### Electron affinity and band gap for a set of sheets that contain selenium

The table lists 9 sheets that contain selenium with their electron affinity and band gap. We calculate all values with PBE+D3 in PySCF. Before these calculations we relax all structures with PBE+D3(BJ).

```
crystal                       form  electron affinity (eV)  band gap (eV)
Bi2Se3                    2 layers                   5.183           0.52
GeSn2Se6              single layer                   5.446           0.38
HgSnSe2                   4 layers                   4.824           0.56
Ga2TeSe                   2 layers                   3.902           1.00
InSe          parallel, Se over Se                   4.593           1.21
SnSe2                     3 layers                   5.421           0.62
Sb2Te2Se              single layer                   4.228           0.71
BiSbTeSe2  turned 180°, Se over Sb                   4.672           0.62
GaSe                  single layer                   3.755           2.04
```

Crystals with a larger electron affinity mostly have a smaller band gap. An exception is SnSe2 against HgSnSe2: SnSe2 has the larger electron affinity of the two (5.421 eV against 4.824 eV), yet its band gap of 0.62 eV is larger than that of HgSnSe2 (0.56 eV). At the top of the electron affinity scale stands GeSn2Se6, with 5.446 eV. At the bottom stands GaSe, with 3.755 eV. Group the crystals. Those that contain tin (3 of them) average 5.230 eV in electron affinity. The remaining ones average 4.389 eV.